Crystals that contain nitrogen: volume per atom, density and formation energy

I ran PBEsol calculations in GPAW for 10 crystals that contain nitrogen. The table gives their volume per atom, density and formation energy. Mean atomic mass needs no calculation here. The formula alone gives it.

```
crystal       structure  mean atomic mass (u)  volume per atom (Å³)  density (g/cm³)  formation energy (eV/atom)
In4AsN3           Pm-3m                    72                15.300              7.8                       0.502
AlIn2SbN2          P3m1                    68                17.997              6.2                      -0.310
In2B3N5            Imm2                    33                 8.871              6.2                      -0.340
Ge2SiN4          spinel                    33                 9.444              5.8                      -0.376
ScZr2Hf2AlN2       P3m1                    80                16.657              8.0                      -1.078
Sc3AlIn2N6           Cm                    40                11.158              5.9                      -1.112
Y3GaN4            P-43m                    49                16.156              5.0                      -1.169
NbNO5            P4/nmm                    27                10.619              4.2                      -1.204
Ti4V4CN7           Amm2                    32                 9.012              5.8                      -1.397
Sc5In2N7           C2/m                    39                11.524              5.7                      -1.406
```

For formation energy, In4AsN3 is at the top with 0.502 eV/atom. Sc5In2N7 is at the bottom with -1.406 eV/atom. Crystals with a higher density mostly have a higher formation energy as well. It is a tendency, not a strict rule. ScZr2Hf2AlN2 is one case that doesn't fit. Its density of 8.0 g/cm³ is higher than the 6.2 g/cm³ of AlIn2SbN2. Its formation energy of -1.078 eV/atom is lower than the -0.310 eV/atom of AlIn2SbN2. Averaged over the 3 crystals that contain scandium, the formation energy is -1.199 eV/atom. For the rest it is -0.613 eV/atom. The density hardly differs between Ge2SiN4 and Sc5In2N7 (5.8 g/cm³ and 5.7 g/cm³). The formation energy does: -0.376 eV/atom for Ge2SiN4, -1.406 eV/atom for Sc5In2N7.